## Calculated surface energy and mean nearest-neighbour distance of films that contain oxygen

Calculated values (MACE-MPA-0, MACE) of the surface energy and mean nearest-neighbour distance are tabulated for 9 films that contain oxygen.

| crystal | crystal structure | film | surface energy (J/m²) | mean nearest-neighbour distance (Å) |
|---|---|---|---|---|
| LaBiTeO2(100) | I4mm | 8.1 Å | 0.70 | 2.42 |
| Mg4Sb2O(001) | I4/mmm | 7.2 Å | 0.39 | 2.41 |
| Bi2SO2(100) | I4/mmm | 5.7 Å | 0.76 | 2.39 |
| SrLaGaO4(100) | I4mm | 9.6 Å | 1.04 | 2.10 |
| Sr2ZrHfO6(001) | P2_1/c | 5.9 Å | 1.01 | 2.09 |
| TaNb3O8(010) | Cmmm | 10.5 Å | 0.95 | 1.98 |
| HfTiO4(001) | P2_1 | 10.1 Å | 2.29 | 1.97 |
| Al2O3(100) | C2/m | 17.2 Å | 0.63 | 1.80 |
| Ag2SO4(001) | Fddd | 12.3 Å | 0.28 | 1.73 |

Sorting by the surface energy gives no clear ordering of the mean nearest-neighbour distance.